# Band gap, ionisation energy and electron affinity for a set of films with (11-20) faces

The table covers 11 films with (11-20) faces. Their band gap, ionisation energy and electron affinity were not measured but calculated, using PBE as implemented in CP2K 2026.2. All crystal structures came from an earlier relaxation with PBEsol.

```
crystal           crystal structure             film  band gap (eV)  ionisation energy (eV)  electron affinity (eV)
Si2PbC3(11-20)                 P3m1            6.6 Å            0.4                    5.01                   4.617
MgGeN2(11-20)                  P3m1            8.0 Å            0.8                    4.99                   4.233
GaAlAs2(11-20)                 P3m1            6.0 Å            0.9                    5.40                   4.523
LiGaO2(11-20)                  R-3m            7.3 Å            2.5                    5.82                   3.357
Al2CS(11-20)                   P3m1            8.6 Å            1.4                    4.73                   3.371
Si3Sn(11-20)                   P3m1  6.0 Å, H-capped            2.2                    5.17                   2.985
AlN(11-20)                 P6_3/mmc            9.9 Å            2.2                    4.77                   2.618
Al2AsP(11-20)                  P3m1            5.9 Å            1.1                    5.68                   4.601
NaInS2(11-20)                  R-3m            7.6 Å            2.3                    5.73                   3.441
SrPbF4(11-20)                  R-3m            8.3 Å            4.8                    6.04                   1.228
Ga5Sb3As2(11-20)                R3m            8.4 Å            0.7                    4.56                   3.820
```

At the two ends of the range of band gap stood SrPbF4(11-20) with 4.8 eV and Si2PbC3(11-20) with 0.4 eV. In most pairs of crystals, the one with the larger electron affinity had the smaller band gap. Al2AsP(11-20) and Ga5Sb3As2(11-20) did not fit this. The electron affinity of Al2AsP(11-20) was larger (4.601 eV against 3.820 eV), but its band gap, 1.1 eV, was larger than the 0.7 eV of Ga5Sb3As2(11-20). Likewise, LiGaO2(11-20) had a larger electron affinity than AlN(11-20), 3.357 eV compared with 2.618 eV. Its band gap, at 2.5 eV, was nevertheless larger than the 2.2 eV recorded for AlN(11-20). Averaged over the 3 crystals that contain arsenic, the band gap was 0.9 eV. For the remaining crystals the mean was 2.1 eV.